**Calculated work function and density of states near the Fermi level of films that contain germanium**

The table below lists the work function and density of states near the Fermi level of 17 films that contain germanium, calculated at the PBE level with SIESTA. Before these calculations, all structures had been relaxed using PBEsol.

```
crystal,crystal structure,film,work function (eV),DOS within 0.2 eV of the Fermi level (states/eV per atom)
Pd2SiGe(100),Pmn2_1,7.0 Å,4.408,0.39
LaPd2Ge2(100),I4/mmm,8.7 Å,3.683,0.63
Si4GeC(11-20),P3m1,5.4 Å,4.692,0.22
Ge3Pb(11-20),P3m1,10.5 Å,4.259,0.31
NiPdGe(100),P4/nmm,7.2 Å,4.427,0.43
TaGe2(001),Fddd,11.1 Å,4.302,0.63
V2CoRhGe2(100),Pmn2_1,3.7 Å,4.407,1.19
Rh2SiGe(010),Pmc2_1,12.9 Å,4.291,0.34
WSiGe(001),C2/m,6.0 Å,4.661,0.64
TiVSi3Ge(100),C2,6.2 Å,4.111,0.68
TiNbGe2(010),Cmmm,9.4 Å,3.498,0.67
W2SiGe(11-20),P-6m2,7.8 Å,4.404,0.70
TiTaSi2Ge2(100),C2,8.5 Å,4.125,0.61
Si3Ge2C(11-20),P3m1,5.4 Å,4.708,0.40
Cu2GeSe4(101),I-42m,14.3 Å,5.263,0.66
Sr2LiGe3(010),Pnnm,17.6 Å,2.054,0.19
NiPdGe2(100),Pmn2_1,5.3 Å,4.217,0.44
```

The highest density of states near the Fermi level belongs to V2CoRhGe2(100) (1.19 states/eV per atom) and the lowest to Sr2LiGe3(010) (0.19 states/eV per atom). The work function shows no clear dependence on the density of states near the Fermi level in these results.